Aluminium vacancies, calculated maximum shift of a host atom and outward shift of the neighbours

The table lists maximum shift of a host atom and outward shift of the neighbours for 9 aluminium vacancies, calculated with PBEsol in VASP 6.6.1.

```
crystal     crystal structure                                                defect  max. shift of a host atom (Å)  mean outward shift of neighbours (Å)
AlGaIn2Sb4                R3m                          Al vacancy, cell of 31 atoms                           0.85                                -0.355
Sc2AlInN4               P-4m2                          Al vacancy, cell of 31 atoms                           0.50                                 0.494
InAlN2                   P3m1                          Al vacancy, cell of 35 atoms                           0.40                                 0.353
Al2BAs3                  P3m1            Al vacancy (site 2 of 2), cell of 23 atoms                           0.35                                -0.284
Al4C3                    R-3m            Al vacancy (site 2 of 2), cell of 27 atoms                           0.30                                 0.160
AlSb              zinc blende                          Al vacancy, cell of 31 atoms                           0.29                                -0.292
Al9CuAg2               P4/mmm            Al vacancy (site 3 of 4), cell of 23 atoms                           0.29                                -0.071
Al4Cd                    R-3m  Al vacancy (next to 9 Al and 3 Cd), cell of 34 atoms                           0.25                                -0.072
Ta2Al12WMo               Pmmm            Al vacancy (site 6 of 6), cell of 31 atoms                           0.15                                -0.057
```

Here maximum shift of a host atom says little about outward shift of the neighbours. Maximum shift of a host atom ranges from 0.15 Å for the Al vacancy in Ta2Al12WMo to 0.85 Å for the Al vacancy in AlGaIn2Sb4.